The bulk modulus, mean nearest-neighbour distance and Poisson's ratio given below for 9 crystals of space group C2/m were obtained from MACE-MPA-0 calculations performed with MACE 0.3.16.

| crystal | bulk modulus (GPa) | mean nearest-neighbour distance (Å) | Poisson's ratio |
|---|---|---|---|
| Ta3Nb4C7 | 353 | 2.23 | 0.27 |
| Zr3Hf2O10 | 237 | 2.21 | 0.33 |
| Co3Pt2 | 234 | 2.57 | 0.31 |
| Co4Ni | 211 | 2.48 | 0.28 |
| Co3Pt2Si10 | 170 | 2.32 | 0.37 |
| NbWGe4 | 158 | 2.75 | 0.22 |
| Sr2HfPbO6 | 142 | 2.18 | 0.30 |
| KScHf2O6 | 93 | 2.07 | 0.29 |
| Cd4TeSeS2 | 53 | 2.76 | 0.31 |

The values of mean nearest-neighbour distance span the interval between 2.07 Å, for KScHf2O6, and 2.76 Å, for Cd4TeSeS2. The bulk modulus and the mean nearest-neighbour distance do not appear to be correlated in any obvious way for these crystals.